Net spin moment per atom and lattice parameter a across a set of crystals of space group P3m1 that contain carbon

Below are the net spin moment per atom and lattice parameter a of 6 crystals of space group P3m1 that contain carbon. All values were calculated with PBEsol using VASP.

```
crystal      net moment per atom (μB)  a (Å)
EuSiCO                            1.5  3.673
Ti2Sn2Pb3C3                       0.2  3.488
VAlC2                             0.0  3.397
Ti4MoAs4C                         0.1  3.176
Zr3V3C4                           0.2  3.140
ZrHfCr2C2N2                       0.4  3.027
```

The lattice parameter a is largest for EuSiCO and smallest for ZrHfCr2C2N2, with values of 3.673 Å and 3.027 Å. As far as this table goes, the net spin moment per atom and the lattice parameter a look unrelated.